# Computed density of states near the Fermi level, distance to the site's neighbours and change in volume per atom of point defects in crystals that contain arsenic

Calculations with PBE in Quantum ESPRESSO supplied the density of states near the Fermi level, distance to the site's neighbours and change in volume per atom of the 14 point defects in crystals that contain arsenic shown in the table.

| crystal | crystal structure | defect | DOS within 0.4 eV of the Fermi level (states/eV per atom) | mean distance to neighbours (Å) | change in volume (%) |
|---|---|---|---|---|---|
| SrPd2AsP | P4mm | 25% K | 0.4 | 3.36 | 0.08 |
| GaMo6As | Pm-3 | Sn-doped, cell of 32 atoms | 0.5 | 2.84 | 1.29 |
| TiAs | P6_3/mmc | Sb-doped, cell of 32 atoms | 0.6 | 2.71 | 1.72 |
| In2SbAs | P4mm | Te-doped, cell of 32 atoms | 0.5 | 2.66 | 2.70 |
| Ga4Sb3As | R3m | 25% Si | 0.2 | 2.64 | 0.85 |
| ZrAs | P6_3/mmc | 25% P | 0.3 | 2.60 | −2.73 |
| LaNiIrAs2 | P4/nmm | Cu-doped, cell of 30 atoms | 0.5 | 2.54 | 0.53 |
| BaRh2As2 | I4/mmm | 25% Pt | 0.8 | 2.53 | 1.01 |
| Fe2As | P4/nmm | 25% Ge | 0.9 | 2.51 | 0.27 |
| KCu4As2 | R-3m | Si-doped, cell of 28 atoms | 0.3 | 2.50 | −0.23 |
| Ga2AsN | P3m1 | 25% Ge | 0.1 | 2.45 | −0.84 |
| SrCo2As2 | I4/mmm | 25% Si | 0.7 | 2.26 | −3.52 |
| SrNi2As2 | I4/mmm | 10% P, +3% biaxial strain in the (001) plane | 0.6 | 2.24 | −1.06 |
| In2AsN | P3m1 | 25% Cd | 0.2 | 2.23 | −3.02 |

Where the change in volume per atom is larger, the distance to the site's neighbours is usually larger too. BaRh2As2 with 25% Pt has a larger change in volume per atom than SrPd2AsP with 25% K (1.01 % against 0.08 %), yet its distance to the site's neighbours is smaller, at 2.53 Å against 3.36 Å. Another counterexample is Fe2As with 25% Ge, whose change in volume per atom is larger than that of ZrAs with 25% P (0.27 % against −2.73 %), while its distance to the site's neighbours, at 2.51 Å, is smaller than the 2.60 Å of ZrAs with 25% P.